The table below lists the surface energy, density of states near the Fermi level, mean nearest-neighbour distance and work function of 11 films with (010) faces, all calculated with r2SCAN in VASP.

```
crystal,crystal structure,film,surface energy (J/m²),DOS within 0.2 eV of the Fermi level (states/eV per atom),mean nearest-neighbour distance (Å),work function (eV)
Ca3Au(010),Pnma,9.7 Å,0.5,0.816,3.01,2.73
Ti3CN2(010),Cmmm,6.4 Å,1.6,0.272,2.07,3.28
Ta5NbC3N3(010),Amm2,4.5 Å,3.5,0.972,2.01,4.49
TiNbAl6(010),C2/m,3.8 Å,2.0,0.769,2.65,4.26
CuAsS(010),Pnma,3.8 Å,0.4,0.152,2.21,5.14
NbAl6W(010),C2/m,7.7 Å,1.9,0.407,2.64,4.46
ZnNiS4(010),P2_1/c,8.6 Å,0.3,0.460,2.17,4.92
HfNb2MoC4(010),C2/m,4.7 Å,3.2,0.548,2.13,3.94
NbWMo(010),Fmm2,6.8 Å,3.1,1.000,2.72,4.75
TaNbP2(010),Pmm2,5.0 Å,2.8,0.816,2.44,4.62
W5Mo(010),Cmmm,6.7 Å,3.5,0.830,2.69,4.91
```

- As a rule, density of states near the Fermi level and surface energy rise together in this table.
- Ca3Au(010) and HfNb2MoC4(010) go against this tendency. Ca3Au(010) has the higher density of states near the Fermi level (0.816 states/eV per atom against 0.548 states/eV per atom), yet its surface energy is lower than that of HfNb2MoC4(010): 0.5 J/m² compared with 3.2 J/m².
- Among the 3 crystals that contain molybdenum, the mean surface energy is 3.3 J/m². For all the others it is 1.6 J/m².